**Reading a table of crystals of space group P-3m1: minimum direct gap and formation energy**

The minimum direct gap and formation energy of 15 crystals of space group P-3m1 appear in the table that follows. They come from calculations with r2SCAN, carried out in VASP 6.6.1. The mean atomic mass column is obtained from the formula alone, not from the computed results.

```
crystal     mean atomic mass (u)  minimum direct gap (eV)  formation energy (eV/atom)
CaMg2N2                     23.3                      2.8                       -1.03
Ti2CN4                      23.4                      1.7                       -1.07
ScAl2GaO6                   26.5                      4.1                       -3.14
Ca2NF                       28.3                      1.9                       -2.17
Ca2SF2                      30.0                      4.1                       -3.51
Mg4ZnHgO6                   38.3                      1.5                       -2.28
Li6I3N                      43.6                      2.7                       -1.06
Mg3Se2S                     43.8                      3.5                       -1.52
Ca3SeS2                     43.9                      3.3                       -2.41
Sr2CaS3                     51.9                      3.4                       -2.45
LuYN2                       73.0                      1.0                       -2.06
AlInCu2Se4                  73.1                      1.2                       -0.47
Sr2CaSe3                    75.4                      3.3                       -2.35
Rb2PtSi2                    84.4                      0.2                       -0.09
KAgI2                      100.2                      2.9                       -1.06
```

- Looking down the formation energy column, the values run from -3.51 eV/atom for Ca2SF2 up to -0.09 eV/atom for Rb2PtSi2.
- The minimum direct gap and the formation energy broadly move in opposite directions: the crystals with a larger minimum direct gap are, for the most part, those with a lower formation energy.
- Compare CaMg2N2 with LuYN2: CaMg2N2 has the larger minimum direct gap, 2.8 eV as against 1.0 eV, and yet its formation energy (-1.03 eV/atom) is higher than that of LuYN2 (-2.06 eV/atom).
- If we group together the 4 crystals that contain sulfur, their formation energies average -2.47 eV/atom. The other crystals average -1.53 eV/atom.